We report the mean nearest-neighbour distance, transverse speed of sound and shear modulus of 9 crystals of space group Fm-3m that contain tungsten. Each value was calculated with PET-MAD-S 1.6, as implemented in UPET.

| crystal | mean nearest-neighbour distance (Å) | transverse speed of sound (km/s) | shear modulus (GPa) |
|---|---|---|---|
| TaW3 | 2.771 | 2.406 | 107.57 |
| NbW3 | 2.774 | 2.493 | 101.13 |
| LiInW2O6 | 2.125 | 3.522 | 99.68 |
| Ba2MgWS6 | 2.601 | 2.636 | 33.67 |
| Ba2ZnWS6 | 2.595 | 2.370 | 29.48 |
| Nb3W | 2.836 | 1.623 | 28.82 |
| Ba2MgWSe6 | 2.732 | 2.045 | 25.03 |
| Cs2WCl6 | 2.656 | 1.369 | 7.68 |
| Rb2WCl6 | 2.627 | 1.212 | 5.70 |

Values of the transverse speed of sound lie between 1.212 km/s, for Rb2WCl6, and 3.522 km/s, for LiInW2O6. The shear modulus mostly increases together with the transverse speed of sound. The trend does not hold for LiInW2O6 and TaW3. Although the transverse speed of sound of LiInW2O6 is higher (3.522 km/s compared with 2.406 km/s), its shear modulus is lower, at 99.68 GPa against 107.57 GPa. TaW3 and Ba2ZnWS6 have nearly the same transverse speed of sound (2.406 km/s and 2.370 km/s) but clearly different values of the shear modulus (107.57 GPa and 29.48 GPa).